We calculated the band gaps of 8 crystals that contain nitrogen with r2SCAN, using Quantum ESPRESSO. The table collects the results. The crystal structures were relaxed beforehand with PBE+D3(BJ), a different method from the one used here. Unlike the other columns, the mean atomic mass is taken from the formula alone.

```
crystal           band gap (eV)  mean atomic mass (u)
NbBrN (P-3m1)               0.0                    62
AlB7N8 (Amm2)               2.8                    13
TaBrN (P-3m1)               0.0                    92
Zr2BrN2Cl (Pmm2)            2.3                    54
AlB3PN3 (P3m1)              0.0                    17
Ti2BrN2F (Pmm2)             1.0                    37
NbBrN (P3m1)                0.0                    62
ScB7N8 (Amm2)               2.0                    15
```

Crystals with a larger band gap mostly have a lower mean atomic mass. Compare Zr2BrN2Cl and AlB3PN3. The band gap of Zr2BrN2Cl is larger, 2.3 eV against 0.0 eV, but its mean atomic mass is higher: 54 u against 17 u.